# Table: minimum direct gap, volume per atom, effective hole mass and maximum zone-centre phonon frequency without LO shift for crystals of space group Pmm2 that contain arsenic

What follows are 12 crystals of space group Pmm2 that contain arsenic with their minimum direct gap, volume per atom, effective hole mass and maximum zone-centre phonon frequency without LO shift. Every value comes from our own PBEsol calculations in VASP.

```
crystal	minimum direct gap (eV)	volume per atom (Å³)	hole mass (mₑ)	max. phonon at Γ, no LO shift (cm⁻¹)
SrCaAsI	1.017	43.24	0.8	240.0
Al3GaSb2As2	0.455	25.90	0.1	356.4
Ga3AlAs4	0.754	22.75	0.1	362.6
Al3GaSbAs3	0.789	24.39	0.2	369.4
Al5InAs6	1.169	23.71	0.4	374.9
Al5GaAs6	1.317	22.89	0.2	377.6
Al4Sb2AsP	0.558	25.27	0.2	385.3
AlGa5As3P3	1.252	21.38	0.2	395.8
Al4SbAsP2	0.603	23.05	0.4	399.2
Al3InAs2P2	1.262	22.82	0.2	425.6
B4SbAsP2	0.726	13.49	0.3	733.4
B3AsP2	1.147	12.21	0.3	793.5
```

If you sort by volume per atom, you will see the maximum zone-centre phonon frequency without LO shift fall as the volume per atom rises for most of the crystals, though not for every one. For Al4Sb2AsP and Ga3AlAs4 the rule breaks down. The volume per atom is 25.27 Å³ for Al4Sb2AsP and 22.75 Å³ for Ga3AlAs4, while the maximum zone-centre phonon frequency without LO shift is 385.3 cm⁻¹ for Al4Sb2AsP and 362.6 cm⁻¹ for Ga3AlAs4, so the maximum zone-centre phonon frequency without LO shift of Al4Sb2AsP is higher.

Of all the entries, B3AsP2 has the highest maximum zone-centre phonon frequency without LO shift, at 793.5 cm⁻¹, and SrCaAsI has the lowest, at 240.0 cm⁻¹. Averaged over the 9 crystals that contain aluminium, the maximum zone-centre phonon frequency without LO shift is 383.0 cm⁻¹, compared with 589.0 cm⁻¹ for the remaining ones.